Survey of films that contain germanium: mean nearest-neighbour distance and work function

Each of the 18 films that contain germanium in the table has its mean nearest-neighbour distance and work function from a calculation with PBE, run in CP2K 2026.2.

```
crystal	crystal structure	film	mean nearest-neighbour distance (Å)	work function (eV)
Pd3GeSn2(100)	–	9 Å, Ge at the surface	2.66	4.5
Ge2SnBi3(100)	–	9 Å, Ge at the surface	3.09	4.3
Ti2PdSi2Ge(010)	–	9 Å, Pd at the surface	2.58	4.3
MoGe2(100)	Pnma	9.5 Å	2.61	4.7
Ga4Si3Ge3Sn2(010)	–	8 Å, Ga at the surface	2.59	4.1
NiPd2IrGe2(010)	P2_1/m	5.7 Å	2.45	4.7
NiGe(001)	–	9 Å, Ge at the surface	2.37	4.2
Ge3Cl(0001)	–	10 Å, H-capped, Cl at the surface	2.33	5.9
NbSiGeC(11-20)	P3m1	5.5 Å	2.08	3.9
Cu2GeSe3(010)	Imm2	17.8 Å	2.41	4.8
RhGe(11-20)	wurtzite	7.4 Å	2.40	4.4
TaGe2(0001)	–	11 Å, Ge at the surface	2.61	4.5
GePb(110)	zinc blende	11.4 Å	2.80	4.4
WMoSi2Ge2(010)	–	8 Å, Ge at the surface	2.63	4.6
NiRuGe2(100)	P2_1	9.4 Å	2.44	4.5
Ge2As3P5(11-20)	–	9 Å, Ge at the surface	2.41	4.9
GeSb2Te4(10-11)	R-3m	3.7 Å	2.94	5.0
GeSn(10-10)	NiAs type	10.7 Å	2.91	4.2
```

Sorting by work function leaves the mean nearest-neighbour distance without a recognisable pattern. The largest mean nearest-neighbour distance belongs to Ge2SnBi3(100) (3.09 Å), the smallest mean nearest-neighbour distance to NbSiGeC(11-20) (2.08 Å).